This brief collects calculated values of density of states near the Fermi level and maximum atomic spin moment for 16 crystals that contain sulfur. All calculations were done with PBE in GPAW 26.7.0. The structures used here come from an earlier relaxation with PBE+D3(BJ).

```
crystal            DOS within 0.2 eV of the Fermi level (states/eV per atom)  max. spin moment of an atom (μB)
Re2TeSeS2 (P3m1)                                                       0.837                               0.0
NbVSe2S2 (P-6m2)                                                       0.732                               0.7
VGaSe2S2 (P-6m2)                                                       0.688                               0.9
VInSe2S2 (P-6m2)                                                       0.645                               0.6
TaFeS4 (P-6m2)                                                         0.633                               1.4
NbVS4 (P-6m2)                                                          0.621                               0.8
VSn2Se4S2 (C2/m)                                                       0.574                               1.1
VFeSe2S2 (P-6m2)                                                       0.521                               1.3
ReMoTeS3 (P3m1)                                                        0.505                               0.0
VSnSe3S (Cm)                                                           0.475                               0.7
VPtSe3S (P3m1)                                                         0.463                               1.3
ReMoSe2S2 (P-6m2)                                                      0.462                               0.4
TiVS4 (P-3m1)                                                          0.439                               0.5
VSn2S6 (C2/m)                                                          0.419                               1.1
VPtS4 (P2/m)                                                           0.416                               1.1
VWS4 (P-6m2)                                                           0.310                               0.6
```

Knowing the maximum atomic spin moment of a crystal here says little about its density of states near the Fermi level. Among these crystals, Re2TeSeS2 has the highest density of states near the Fermi level (0.837 states/eV per atom) and VWS4 the lowest (0.310 states/eV per atom).